## Ionisation energy, band gap and electron affinity across films that contain silicon

For 7 films that contain silicon, ionisation energy, band gap and electron affinity were calculated with r2SCAN, using VASP 6.6.1. The results are tabulated below. Structures were relaxed beforehand with PBE.

| crystal | crystal structure | film | ionisation energy (eV) | band gap (eV) | electron affinity (eV) |
|---|---|---|---|---|---|
| SiO2(0001) | P3_221 | 18.4 Å | 8.761 | 4.201 | 4.6 |
| MgSiSb2(010) | Pna2_1 | 13.5 Å | 5.108 | 0.970 | 4.1 |
| HfSiO4(110) | I4_1/amd | 4.7 Å | 8.224 | 4.444 | 3.8 |
| SiGe3(10-10) | P6_3mc | 13.9 Å, H-capped | 4.516 | 0.860 | 3.7 |
| Si2GeSnC2(100) | I-4m2 | 3.5 Å | 3.928 | 0.278 | 3.6 |
| SiGe(100) | Pmma | 9.9 Å, H-capped | 4.703 | 1.336 | 3.4 |
| SiC(10-10) | wurtzite | 10.7 Å, H-capped | 5.139 | 3.156 | 2.0 |

The table shows a tendency for ionisation energy to follow band gap. Crystals with a larger band gap mostly have a higher ionisation energy. HfSiO4(110) and SiO2(0001) go against this tendency. HfSiO4(110) has the larger band gap (4.444 eV against 4.201 eV), yet its ionisation energy is lower: 8.224 eV against 8.761 eV. Averaged over the 3 crystals that contain germanium, band gap is 0.825 eV. Over the remaining crystals it is 3.193 eV. At the top of the band gap range is HfSiO4(110) with 4.444 eV. At the bottom is Si2GeSnC2(100) with 0.278 eV.